Calculated formation energy, mean nearest-neighbour distance and band gap of crystals that contain hafnium

Calculations with MS0, run in VASP 6.6.1, provide the formation energy, mean nearest-neighbour distance and band gap of the 10 crystals that contain hafnium below.

```
crystal      structure  formation energy (eV/atom)  mean nearest-neighbour distance (Å)  band gap (eV)
HfNiSi4           R-3m                      −0.184                                2.378            0.0
HfCu2Si2        I4/mmm                      −0.280                                2.395            0.0
HfNi2Si2        I4/mmm                      −0.642                                2.364            0.0
HfRu2Si2        I4/mmm                      −0.657                                2.467            0.0
HfCo2Si2        I4/mmm                      −0.658                                2.341            0.0
Hf2GaC        P6_3/mmc                      −0.779                                2.418            0.0
HfIrAs    half-Heusler                      −0.960                                2.620            0.0
HfTiN2O           I4mm                      −2.216                                1.928            1.5
Hf2N2O          I4/mmm                      −2.373                                2.011            2.2
MgHfO3             R-3                      −3.383                                2.022            5.6
```

Crystals with a larger band gap tend to have a smaller mean nearest-neighbour distance, though not in every case. MgHfO3 runs against this trend. Its band gap is larger than that of HfTiN2O (5.6 eV against 1.5 eV), yet its mean nearest-neighbour distance is larger (2.022 Å against 1.928 Å). The mean nearest-neighbour distance ranges from 1.928 Å for HfTiN2O to 2.620 Å for HfIrAs.